Below are 10 films that contain oxygen with their ionisation energy and band gap, all computed with PBE using the unnamed plane-wave code.

| crystal | crystal structure | film | ionisation energy (eV) | band gap (eV) |
|---|---|---|---|---|
| TiSiO4(100) | Cmmm | 12.6 Å | 7.6 | 1.39 |
| LiNbO3(10-11) | R-3 | 4.3 Å | 7.1 | 3.22 |
| InHO2(100) | Pmn2_1 | 6.7 Å | 6.7 | 1.60 |
| Y2ScAlO6(11-20) | P-6m2 | 3.5 Å | 5.9 | 3.54 |
| Mg2TiSnO6(0001) | – | 9 Å, Sn at the surface | 5.7 | 2.06 |
| Ga2Ag2S3O(110) | – | 8 Å, O at the surface | 5.6 | 1.09 |
| LaClO(100) | P4/nmm | 6.2 Å | 5.5 | 3.80 |
| KLaHf2O6(100) | Imm2 | 5.9 Å | 5.3 | 3.39 |
| RbLuSO(11-20) | R3m | 5.5 Å | 4.2 | 1.97 |
| CaO(110) | rock salt | 3.4 Å | 3.8 | 2.32 |

A plot of band gap against ionisation energy for these crystals would show scatter rather than a trend. Of all entries, LaClO(100) reaches the largest band gap, 3.80 eV, while Ga2Ag2S3O(110) has the smallest band gap, 1.09 eV.